# Data brief: maximum atomic spin moments of crystals that contain nickel

The maximum atomic spin moments of 14 crystals that contain nickel were computed at the LDA level with FLEUR. The table below gives the results. Before these calculations, the structures were relaxed with PBEsol. No calculation was needed for the mean atomic mass, which followed from the formula.

| crystal | structure | max. spin moment of an atom (μB) | mean atomic mass (u) |
|---|---|---|---|
| FeNiB2 | Imma | 0.674 | 34.04 |
| NiPtF6 | R-3 | 1.585 | 45.97 |
| Co5NiSi3Ge3 | Imm2 | 0.342 | 54.63 |
| Fe3Ni2 | Immm | 2.373 | 56.98 |
| Fe4Co3Ni | Im-3m | 2.600 | 57.36 |
| NiCu | CsCl type | 0.000 | 61.12 |
| Ba2NiWO6 | Fm-3m | 1.576 | 61.32 |
| LaNi5 | P6/mmm | 0.001 | 72.06 |
| CoNiRu | I4mm | 0.000 | 72.90 |
| CoNiPd | P3m1 | 1.780 | 74.68 |
| LuNi5 | P6/mmm | 0.000 | 78.07 |
| GdNi2 | cubic Laves | 6.894 | 91.55 |
| Ni3Pt | Cu3Au type | 0.566 | 92.79 |
| CoNi2Pt12 | I4/m | 1.864 | 167.82 |

Sorting by the mean atomic mass did not bring the maximum atomic spin moment into any clear order here.